What this table holds is the defect formation energy and maximum shift of a host atom of 20 point defects in crystals that contain gallium. None of it is measured: every value comes from PET-MAD-S 1.6 calculations run in UPET.

```
crystal      crystal structure                                                defect  defect formation energy (eV)  max. shift of a host atom (Å)
Al2GaAs3                  Imm2                          Al vacancy, cell of 29 atoms                         4.422                          0.147
GaAlAs2                    R3m  As vacancy (next to 1 Al and 3 Ga), cell of 27 atoms                         3.924                          0.357
GaInAs2                   Amm2            Ga vacancy (site 2 of 2), cell of 31 atoms                         3.633                          0.233
AlGa2Sb3                  Imm2  Sb vacancy (next to 2 Al and 2 Ga), cell of 29 atoms                         3.556                          0.692
Sc2GaBi3                 P-6m2            Bi vacancy (6-fold site), cell of 23 atoms                         3.086                          0.187
Al2GaSb3                  P3m1            Al vacancy (site 2 of 2), cell of 23 atoms                         2.722                          0.256
Th2Ga                   I4/mcm                          Th vacancy, cell of 23 atoms                         2.537                          0.084
Ga5InSb4As2                 Cm            Sb vacancy (site 3 of 4), cell of 23 atoms                         2.483                          0.814
Ga2InBi3                  P3m1           Bi vacancy (next to 4 Ga), cell of 23 atoms                         2.439                          0.886
GaIn2As2P                 P3m1    In-on-As antisite (next to 4 In), cell of 24 atoms                         2.327                          0.242
AlGa4As5                    Cm     As-on-Ga antisite (site 4 of 4), cell of 30 atoms                         2.206                          0.095
AlGaCu            half-Heusler                          Ga vacancy, cell of 23 atoms                         1.922                          0.007
Al3GaSbAs3                 R3m                   As-on-Ga antisite, cell of 32 atoms                         1.843                          0.111
Ga2BiAs                    R3m                     Ga interstitial, cell of 29 atoms                         1.592                          0.089
GaInAsN                   P3m1                     Cu interstitial, cell of 37 atoms                         1.577                          0.144
Ga3Ru                 P4_2/mnm            Ga vacancy (2-fold site), cell of 31 atoms                         1.295                          0.151
LiMg2Ga                Heusler                   Li-on-Ga antisite, cell of 32 atoms                         0.875                          0.029
Al5GaAs3P3                P3m1     Ga-on-Al antisite (site 3 of 5), cell of 48 atoms                         0.365                          0.007
AlGa2InSb4                  Cm                   Ga-on-Al antisite, cell of 32 atoms                         0.053                          0.009
Ga4C                      R-3m                     Li interstitial, cell of 31 atoms                        -0.920                          0.088
```

With maximum shifts of a host atom of 0.089 Å and 0.088 Å, the Ga interstitial in Ga2BiAs and the Li interstitial in Ga4C are practically level, while their defect formation energies, 1.592 eV and -0.920 eV, differ clearly. There is a tendency here: where the maximum shift of a host atom is larger, the defect formation energy is usually higher too. An exception is the Bi vacancy in Ga2InBi3: its maximum shift of a host atom is larger than that of the Al vacancy in Al2GaAs3 (0.886 Å against 0.147 Å), yet its defect formation energy is lower (2.439 eV against 4.422 eV).

The energies are for atoms exchanged with the pure elements, and the defects are neutral.